Values of formation energy and lattice parameter a are given for 6 crystals of space group P2_1/c that contain sulfur. All were calculated with PET-MAD-S 1.6 in UPET.

\begin{tabular}{lrr}
\hline
crystal & formation energy (eV/atom) & a (Å) \\
\hline
MgBeS4 & -0.811 & 5.7914 \\
CaBeS4 & -0.959 & 6.0817 \\
HfS2 & -1.742 & 6.1572 \\
AgPbAsS3 & -0.368 & 6.0026 \\
BaBeS4 & -0.932 & 5.9009 \\
ZrS2 & -1.766 & 6.2290 \\
\hline
\end{tabular}

- The largest lattice parameter a in the table belongs to ZrS2 (6.2290 Å), the smallest lattice parameter a to MgBeS4 (5.7914 Å).
- Crystals with a larger lattice parameter a tend to have a lower formation energy.
- An exception is AgPbAsS3: its lattice parameter a is larger than that of MgBeS4 (6.0026 Å against 5.7914 Å), but its formation energy is higher (-0.368 eV/atom against -0.811 eV/atom).
- Mean lattice parameter a: 5.9247 Å for the 3 crystals that contain beryllium, 6.1296 Å for the rest.